This table contains calculated distance to the site's neighbours and substitution energy for 11 point defects in crystals that contain indium. Method: PBE+D3(BJ). Program: unnamed code.

```
crystal      crystal structure                                                            defect  mean distance to neighbours (Å)  substitution energy (eV)
Ga3InSe2S2                P3m1                                        Al-doped, cell of 32 atoms                             2.35                      −0.9
Ga2In2TeSe3                 Cm  P-doped, +1% biaxial strain in the (100) plane, cell of 32 atoms                             2.44                       1.3
InSb3Te6                   R3m                                         I-doped, cell of 40 atoms                             3.17                      −0.2
In2TeSe                     P1                                         S-doped, cell of 32 atoms                             2.64                      −0.2
GaIn3S4                   P3m1                                        Sn-doped, cell of 32 atoms                             2.63                       1.2
InSe                  P6_3/mmc                                        Sn-doped, cell of 32 atoms                             2.78                       1.0
In4TeSeS2                 P3m1                                        As-doped, cell of 32 atoms                             2.61                       1.5
InTe                  P6_3/mmc                                        Pb-doped, cell of 32 atoms                             3.00                       0.9
GaInSe2                     Pm                                        Zn-doped, cell of 32 atoms                             2.50                       0.6
ZnIn2S4                 P6_3mc                                        Fe-doped, cell of 42 atoms                             2.30                       1.0
Ga3InSeS3                 P3m1                                         I-doped, cell of 32 atoms                             2.81                       1.3
```

Al-doped Ga3InSe2S2 has the lowest substitution energy in the table, at −0.9 eV. The highest substitution energy, 1.5 eV, is found for As-doped In4TeSeS2. No clear relation between substitution energy and distance to the site's neighbours is seen in this table.